**Table of mean nearest-neighbour distance, density of states near the Fermi level and density for crystals that contain tin**

The table lists mean nearest-neighbour distance, density of states near the Fermi level and density for 15 crystals that contain tin. All values were calculated with PBEsol in GPAW.

```
crystal                mean nearest-neighbour distance (Å)  DOS within 0.2 eV of the Fermi level (states/eV per atom)  density (g/cm³)
LiInSn (half-Heusler)                                 2.89                                                       0.06             5.39
SiSnAs2 (I-42d)                                       2.50                                                       0.14             5.32
NiAu2Sn (Heusler)                                     2.78                                                       0.57            14.32
HgSnS2 (P4/mmm)                                       2.79                                                       0.23             7.31
Mo3Sn (P6_3/mmc)                                      2.72                                                       0.66            10.27
AgAu2Sn2 (I4_1/amd)                                   2.77                                                       0.35            11.26
CuAu3Sn4 (P2/m)                                       2.73                                                       0.33            10.88
In2Cu3Sn (Amm2)                                       2.66                                                       0.36             8.46
CoNi3Sn4 (P2/m)                                       2.55                                                       0.56             8.85
ZnSnO2 (C2/m)                                         2.10                                                       0.13             6.93
PdSn (Pnma)                                           2.66                                                       0.24             9.88
Y2CdPdSn4 (P4/mmm)                                    3.11                                                       0.46             8.06
SnSb (CsCl type)                                      3.24                                                       0.59             7.62
Cd2Sn2TeS3 (P3m1)                                     2.65                                                       0.07             4.95
Ge2SnPb (P-4m2)                                       2.68                                                       0.11             6.54
```

Density and density of states near the Fermi level tend to rise together. Where the density is higher, the density of states near the Fermi level is mostly higher. Compare CuAu3Sn4 with SnSb. CuAu3Sn4 has the higher density (10.88 g/cm³ against 7.62 g/cm³), but its density of states near the Fermi level is lower (0.33 states/eV per atom against 0.59 states/eV per atom). AgAu2Sn2 and CoNi3Sn4 do not follow the trend either. The density of AgAu2Sn2 (11.26 g/cm³) is higher than that of CoNi3Sn4 (8.85 g/cm³), but the density of states near the Fermi level of AgAu2Sn2 (0.35 states/eV per atom) is lower than the density of states near the Fermi level of CoNi3Sn4 (0.56 states/eV per atom). Density of states near the Fermi level ranges from 0.06 states/eV per atom for LiInSn to 0.66 states/eV per atom for Mo3Sn.